For 8 crystals of space group P4/mmm, the volume per atom and density of states near the Fermi level were calculated with r2SCAN. The program used was VASP 6.6.1. The table below shows the results. The mean atomic mass in the table is not a result of the calculations. It follows directly from the chemical formula.

```
crystal   volume per atom (Å³)  DOS within 0.2 eV of the Fermi level (states/eV per atom)  mean atomic mass (u)
Ba2VInO6                 13.67                                                      0.078                  53.6
ReWO6                    13.57                                                      0.163                  58.3
Al2NiCu                  12.26                                                      0.211                  44.1
ScInP2                   20.07                                                      0.287                  55.4
TlAuAs2                  23.38                                                      0.366                 137.8
KScRu2O6                 11.51                                                      0.510                  38.2
MoSiN2                    9.90                                                      0.559                  38.0
TiTa4Ru5                 15.51                                                      0.823                 127.7
```

Among these crystals, the density of states near the Fermi level ranges from 0.078 states/eV per atom for Ba2VInO6 to 0.823 states/eV per atom for TiTa4Ru5. Knowing the volume per atom of a crystal in this table does not tell us much about its density of states near the Fermi level.